The following table holds 15 crystals of four elements together with their minimum optical phonon frequency and formation energy, all calculated by me with MACE-MPA-0 in MACE.

| crystal | min. optical phonon at Γ (cm⁻¹) | formation energy (eV/atom) |
|---|---|---|
| K2TaSbO6 (Fm-3m) | 144 | -2.257 |
| Li2ZnSnS4 (I-4) | 100 | -0.909 |
| LiTi4TlO8 (F-43m) | 99 | -2.653 |
| LiGaIr4O8 (F-43m) | 84 | -0.929 |
| Ba2ZrTiO6 (P4mm) | 80 | -3.285 |
| KBaFe4As4 (C2/m) | 77 | -0.404 |
| AlInBiP (P3m1) | 49 | -0.054 |
| Al3B2Sb2As3 (R3m) | 44 | 0.022 |
| SrHgPI (Pmm2) | 35 | -0.751 |
| ZrTiSn2O6 (Pmm2) | 32 | -2.489 |
| Ga7SbAs3N3 (R3m) | 27 | -0.075 |
| CaZrPd6Si4 (P6/mmm) | -74 | -0.652 |
| CsHf2InO6 (P4/mmm) | -106 | -2.584 |
| Sr2ZrTiO6 (Fm-3m) | -141 | -3.319 |
| Zr2Ge2SeO (P4mm) | -218 | -1.183 |

I find the highest formation energy for Al3B2Sb2As3 (0.022 eV/atom) and the lowest for Sr2ZrTiO6 (-3.319 eV/atom). I looked for a connection between the formation energy and the minimum optical phonon frequency but see none that is clear. Nearly the same formation energy does not mean the same minimum optical phonon frequency here: Ba2ZrTiO6 has -3.285 eV/atom and 80 cm⁻¹, Sr2ZrTiO6 has -3.319 eV/atom and -141 cm⁻¹. In the table I list one phonon frequency as negative. That is how an imaginary frequency is written, and it means the structure is not stable in this form. These results say nothing about whether each crystal can be made. A few exist only on paper.